I calculated the density of states near the Fermi level and work function of 11 films that contain niobium with PBE, using GPAW 26.7.0, and the values are collected below.

```
crystal,crystal structure,film,DOS within 0.2 eV of the Fermi level (states/eV per atom),work function (eV)
HfNbCN(110),P4/mmm,11.2 Å,0.42,3.182
NbW2Mo4(001),–,"10 Å, Nb at the surface",0.86,3.420
Nb2WCN2(010),Amm2,17.7 Å,0.29,3.830
NbW(100),Cmmm,6.5 Å,1.84,3.852
TiNbB2(010),Amm2,4.9 Å,1.00,3.900
Nb2W5Mo3(100),–,"8 Å, Nb at the surface",1.13,3.930
TaNbSi2(010),Amm2,8.2 Å,0.47,4.045
TaNb2P3(11-20),P-6m2,10.0 Å,0.54,4.051
Ta2NbSi6(001),C222,6.6 Å,0.87,4.189
NbMnAs2(10-10),P-3m1,9.3 Å,0.75,4.736
Nb4AlTe8(001),F-43m,5.6 Å,0.98,4.809
```

The density of states near the Fermi level ranges from 0.29 states/eV per atom for Nb2WCN2(010) to 1.84 states/eV per atom for NbW(100). In this table I see no clear relation between the density of states near the Fermi level and the work function. NbW2Mo4(001) and Ta2NbSi6(001) are almost equal in density of states near the Fermi level, at 0.86 states/eV per atom and 0.87 states/eV per atom. Their work functions, 3.420 eV and 4.189 eV, are clearly apart.